The table lists the transverse speed of sound, longitudinal speed of sound and elastic constant C33 of 10 crystals of space group P6_3mc. All values were calculated with PBEsol in GPAW 26.7.0.

| crystal | transverse speed of sound (km/s) | longitudinal speed of sound (km/s) | C33 (GPa) |
|---|---|---|---|
| LiMgSb | 2.2 | 3.9 | 42.0 |
| ZnBeS2 | 3.6 | 6.5 | 188.3 |
| NaSnSb | 1.6 | 2.9 | 24.7 |
| MgZnSe2 | 2.2 | 4.4 | 97.9 |
| CaAlPO | 4.1 | 7.2 | 118.7 |
| CaAlSbO | 2.9 | 5.0 | 88.9 |
| SiSn | 2.9 | 5.0 | 131.8 |
| NaSnP | 2.3 | 4.0 | 44.1 |
| CaAlBiO | 2.3 | 4.1 | 80.5 |
| CaAlAsO | 3.5 | 6.0 | 107.8 |

The longitudinal speed of sound is highest for CaAlPO and lowest for NaSnSb. The two values are 7.2 km/s and 2.9 km/s. In most cases, where the transverse speed of sound is higher, the longitudinal speed of sound is higher. NaSnP goes against this. Its transverse speed of sound is higher than that of MgZnSe2 (2.3 km/s against 2.2 km/s). Yet its longitudinal speed of sound is lower (4.0 km/s against 4.4 km/s). Only one element is swapped, moving down its group. The longitudinal speed of sound goes down step by step: CaAlPO 7.2 km/s, CaAlAsO 6.0 km/s, CaAlSbO 5.0 km/s, CaAlBiO 4.1 km/s. Group 1: the 3 crystals that contain antimony, mean longitudinal speed of sound 3.9 km/s. Group 2: all others, mean longitudinal speed of sound 5.3 km/s.